# Lattice parameter a, effective electron mass, density and effective hole mass of crystals of space group P-4m2

Here we present lattice parameter a, effective electron mass, density and effective hole mass for 13 crystals of space group P-4m2, all calculated with r2SCAN+rVV10 in VASP 6.6.1.

```
crystal  a (Å)  electron mass (mₑ)  density (g/cm³)  hole mass (mₑ)
GaInAsP   4.06                0.06            5.038           0.143
B2PN      2.90                0.30            3.186           0.276
CdHgI4    4.40                0.26            5.572           0.616
TiSiC2    3.18                0.52            3.548           1.224
Mg2TeS    4.29                0.29            3.154           0.603
LiAlBr4   4.31                0.30            3.959           0.757
SiPbC2    3.37                0.28            7.746           0.248
Cd2TeS    4.40                0.11            5.384           0.240
Zr3HfS8   4.39                0.23            4.788           0.417
Cd2SeS    4.24                0.12            5.194           0.291
CdHgBr4   4.17                0.31            5.356           0.769
CdCl2     4.10                0.35            3.693           0.985
LiAlI4    4.42                0.21            4.415           0.473
```

The effective electron mass ranges from 0.06 mₑ for GaInAsP to 0.52 mₑ for TiSiC2. Crystals with a larger effective hole mass tend to have a larger effective electron mass as well. Compare CdHgI4 and B2PN: the effective hole mass is larger for CdHgI4 (0.616 mₑ against 0.276 mₑ), while the effective electron mass of CdHgI4 is smaller (0.26 mₑ against 0.30 mₑ).